For 16 crystals that contain aluminium, I calculated the Poisson's ratio, elastic constant C44, elastic constant C33 and shear modulus with PET-MAD-S 1.6 as implemented in UPET. The results are collected in the following table.

```json
[
  {"crystal": "BaAl4Si3", "structure": "P4/mmm", "Poisson's ratio": 0.3190, "C44 (GPa)": 20, "C33 (GPa)": 67.3, "shear modulus (GPa)": 20.7},
  {"crystal": "AlCuAu2", "structure": "I-4m2", "Poisson's ratio": 0.4227, "C44 (GPa)": 19, "C33 (GPa)": 190.1, "shear modulus (GPa)": 22.5},
  {"crystal": "CaAl4PbS8", "structure": "P422", "Poisson's ratio": 0.2540, "C44 (GPa)": 24, "C33 (GPa)": 134.5, "shear modulus (GPa)": 24.9},
  {"crystal": "MgAl", "structure": "R-3m", "Poisson's ratio": 0.2601, "C44 (GPa)": 32, "C33 (GPa)": 110.0, "shear modulus (GPa)": 30.7},
  {"crystal": "AlInAs2", "structure": "P3m1", "Poisson's ratio": 0.2834, "C44 (GPa)": 26, "C33 (GPa)": 131.2, "shear modulus (GPa)": 31.6},
  {"crystal": "Al4SbAs3", "structure": "P3m1", "Poisson's ratio": 0.2649, "C44 (GPa)": 30, "C33 (GPa)": 138.1, "shear modulus (GPa)": 35.4},
  {"crystal": "AlGa3Sb2P2", "structure": "P3m1", "Poisson's ratio": 0.2556, "C44 (GPa)": 31, "C33 (GPa)": 140.1, "shear modulus (GPa)": 36.7},
  {"crystal": "TiAl2Ag", "structure": "P4/mmm", "Poisson's ratio": 0.3013, "C44 (GPa)": 59, "C33 (GPa)": 94.0, "shear modulus (GPa)": 41.0},
  {"crystal": "TaAl6Cu", "structure": "P4/mmm", "Poisson's ratio": 0.2987, "C44 (GPa)": 36, "C33 (GPa)": 172.7, "shear modulus (GPa)": 53.8},
  {"crystal": "TiAl", "structure": "P4/mmm", "Poisson's ratio": 0.2412, "C44 (GPa)": 113, "C33 (GPa)": 163.7, "shear modulus (GPa)": 71.1},
  {"crystal": "Ti4AlBiC2", "structure": "P-6m2", "Poisson's ratio": 0.2468, "C44 (GPa)": 58, "C33 (GPa)": 226.0, "shear modulus (GPa)": 76.5},
  {"crystal": "Al3CuPt", "structure": "P3m1", "Poisson's ratio": 0.2344, "C44 (GPa)": 71, "C33 (GPa)": 310.0, "shear modulus (GPa)": 81.1},
  {"crystal": "Al3CuRu2", "structure": "P4/mmm", "Poisson's ratio": 0.2472, "C44 (GPa)": 114, "C33 (GPa)": 288.7, "shear modulus (GPa)": 101.9},
  {"crystal": "InAlN2", "structure": "P4/mmm", "Poisson's ratio": 0.2334, "C44 (GPa)": 198, "C33 (GPa)": 347.5, "shear modulus (GPa)": 144.9},
  {"crystal": "Sc2Al2InN5", "structure": "R-3m", "Poisson's ratio": 0.2209, "C44 (GPa)": 143, "C33 (GPa)": 492.1, "shear modulus (GPa)": 151.6},
  {"crystal": "Sc3AlN4", "structure": "I4/mmm", "Poisson's ratio": 0.1813, "C44 (GPa)": 185, "C33 (GPa)": 441.1, "shear modulus (GPa)": 170.0}
]
```

The Poisson's ratio ranges from 0.1813 for Sc3AlN4 to 0.4227 for AlCuAu2. Crystals with a higher Poisson's ratio tend to have a lower shear modulus, although the trend is not without exceptions. For TiAl2Ag and CaAl4PbS8, the trend is reversed: TiAl2Ag has the higher Poisson's ratio of the two (0.3013 and 0.2540), but the shear modulus of TiAl2Ag (41.0 GPa) is higher than that of CaAl4PbS8 (24.9 GPa). The 3 crystals that contain nitrogen have a mean Poisson's ratio of 0.2119, compared with 0.2792 for the others.

Some of the crystals considered here exist only on paper, and these calculations do not establish whether they can be made.